Below are gap between filled and empty levels and maximum atomic spin moment of 6 point defects in crystals that contain tellurium. All values were calculated with r2SCAN+D3(BJ)-ATM using the unnamed code.

| crystal | crystal structure | defect | gap between filled and empty levels (eV) | max. spin moment of an atom (μB) |
|---|---|---|---|---|
| Zn3TeO6 | R3 | Zn vacancy (site 3 of 3), cell of 39 atoms | 0.000 | 0.15 |
| Sb6Te4Se4S | – | 16.7% Si, sheet | 0.096 | 0.16 |
| ZnTe | zinc blende | Zr-doped, cell of 32 atoms | 0.506 | 1.18 |
| LaBiTe2O | P4/nmm | As-doped, cell of 30 atoms | 0.045 | 0.37 |
| CdTe | zinc blende | Ru-doped, cell of 32 atoms | 0.000 | 1.50 |
| Mg2Zn4Te5Se | P3m1 | Zn-on-Te antisite (site 5 of 5), cell of 36 atoms | 0.000 | 0.22 |

No clear relation between gap between filled and empty levels and maximum atomic spin moment appears in this table.